Calculations with SCAN, run in VASP 6.6.1, provide the band gaps of the 8 crystals of four elements below. The geometries rest on a prior relaxation with PBE, a different method from the one used for the values. The mean atomic mass does not come from the calculations. It follows from the formula.

```
crystal	band gap (eV)	mean atomic mass (u)
CsAuC2N2 (R-3)	3.93	63.65
CaTi2PbO6 (P4mm)	2.17	43.90
HfSiGeS6 (P2)	1.71	52.40
TaAu3Se3S (R3m)	0.36	130.10
NiPtSiGe (Pm)	0.00	88.62
ZrTi2MoN4 (R3m)	0.00	42.37
ZrHfTi2N4 (Pmmm)	0.00	52.68
TaVSiC (R3m)	0.00	68.00
```

The band gap and the mean atomic mass show no clear relation in this table.